# Crystals that contain bromine: density and maximum atomic spin moment

For 7 crystals that contain bromine, density and maximum atomic spin moment were calculated with PBE, using Quantum ESPRESSO. The results are collected below.

| crystal | structure | density (g/cm³) | max. spin moment of an atom (μB) |
|---|---|---|---|
| MgVPBr | P4/mmm | 4.034 | 2.470 |
| CoH4BrClO2 | Cm | 2.705 | 2.436 |
| Cs3CoBr5 | I4/mcm | 3.804 | 2.373 |
| K2ReBr6 | Fm-3m | 4.093 | 1.935 |
| Cs2MgTiBr6 | P-3m1 | 3.921 | 1.535 |
| MnPBr | Pca2_1 | 5.382 | 1.141 |
| Rb4CuPBr3 | P-6m2 | 2.955 | 0.026 |

MnPBr has the highest density in the table (5.382 g/cm³), and CoH4BrClO2 has the lowest density (2.705 g/cm³). Density and maximum atomic spin moment do not appear to be linked in any clear way here.

As PBE usually gives volumes a little above measured values, the densities are expected to be slightly too low.